### Crystals of space group R3m that contain sulfur: density and mean nearest-neighbour distance

For 10 crystals of space group R3m that contain sulfur, the table gives the density and mean nearest-neighbour distance obtained from PET-OMAD-S calculations in UPET.

| crystal | density (g/cm³) | mean nearest-neighbour distance (Å) |
|---|---|---|
| Cd6Hg2Se5S3 | 7.6 | 2.7647 |
| AgSbSeS | 6.6 | 2.7346 |
| Sn4Se3S5 | 5.0 | 2.6097 |
| Cd3GeS4 | 5.7 | 2.5732 |
| BiS3 | 5.1 | 2.5567 |
| MgZn2CdS4 | 3.8 | 2.3629 |
| NaMoSO | 5.2 | 2.2633 |
| Zn3Be2Se2S3 | 4.2 | 2.2590 |
| LiGaS2 | 3.0 | 2.2452 |
| NaCSN | 1.7 | 1.6418 |

The highest density in the table belongs to Cd6Hg2Se5S3 (7.6 g/cm³), the lowest to NaCSN (1.7 g/cm³). Taken over the whole table, a larger mean nearest-neighbour distance is mostly found together with a higher density. Compare NaMoSO and Sn4Se3S5. Although the density of NaMoSO is higher (5.2 g/cm³ against 5.0 g/cm³), its mean nearest-neighbour distance (2.2633 Å) is smaller than the 2.6097 Å of Sn4Se3S5.